The table lists the outward shift of the neighbours and maximum shift of a host atom of 8 point defects in crystals that contain oxygen. The values were calculated with MACE-MPA-0 in MACE 0.3.16.

```
crystal     crystal structure                                                     defect  mean outward shift of neighbours (Å)  max. shift of a host atom (Å)
Si3GeO8                  C2/m                  O vacancy (site 1 of 3), cell of 35 atoms                                   0.0                           0.20
Al2Ga2GeO8                 Cm                  O vacancy (site 4 of 8), cell of 25 atoms                                  -0.1                           0.55
ZrTiPb2O6                I4mm                 O vacancy (next to 1 Zr), cell of 29 atoms                                   0.2                           0.20
Zn3CdO4                    Cm                  O vacancy (site 8 of 8), cell of 31 atoms                                  -0.2                           0.54
Al2GaInO6                  Cm  O vacancy (next to 2 Al, 1 Ga and 1 In), cell of 29 atoms                                   0.0                           0.32
Si2GeSnO8                Cmm2  O vacancy (next to 1 Ge, 1 Si and 1 Sn), cell of 23 atoms                                  -0.1                           0.47
Zn2CdO3                  P3m1          Cd-on-Zn antisite (site 1 of 4), cell of 36 atoms                                   0.2                           0.19
Na2MoO4                spinel                               Mo vacancy, cell of 27 atoms                                  -0.5                           0.51
```

- The maximum shift of a host atom of the O vacancy in Al2Ga2GeO8 is 0.55 Å. This is the largest value in the table. The maximum shift of a host atom of the Cd-on-Zn antisite in Zn2CdO3 is the smallest, at 0.19 Å.
- The outward shift of the neighbours and the maximum shift of a host atom tend to move in opposite directions. A larger outward shift of the neighbours usually goes with a smaller maximum shift of a host atom.
- The O vacancy in Al2Ga2GeO8 and the Mo vacancy in Na2MoO4 are an exception. The O vacancy in Al2Ga2GeO8 has the larger outward shift of the neighbours (-0.1 Å against -0.5 Å). Yet its maximum shift of a host atom is larger, at 0.55 Å against 0.51 Å.